The table below lists the density and effective hole mass of 6 crystals that contain nitrogen, all calculated with AM05 in SIESTA 5.4.2.

```
crystal,density (g/cm³),hole mass (mₑ)
Sc2AlGa3N6 (Cm),4.627,0.75
Ta3NbN4 (C2),13.501,0.16
Li2CN2 (I4/mmm),1.448,1.20
Sc2AlGaN4 (I-4),3.998,2.70
ScAlB2N4 (Pm),3.521,1.27
Al2Ga4P3N3 (C222),4.248,0.50
```

Of all entries, Ta3NbN4 shows the highest density (13.501 g/cm³). At the other end stands Li2CN2, with 1.448 g/cm³. Taken as a whole, the entries with a higher density show a smaller effective hole mass in most cases. A case that does not fit is the comparison of Sc2AlGaN4 (density 3.998 g/cm³, effective hole mass 2.70 mₑ) with Li2CN2 (density 1.448 g/cm³, effective hole mass 1.20 mₑ), where the higher density is accompanied by a larger effective hole mass.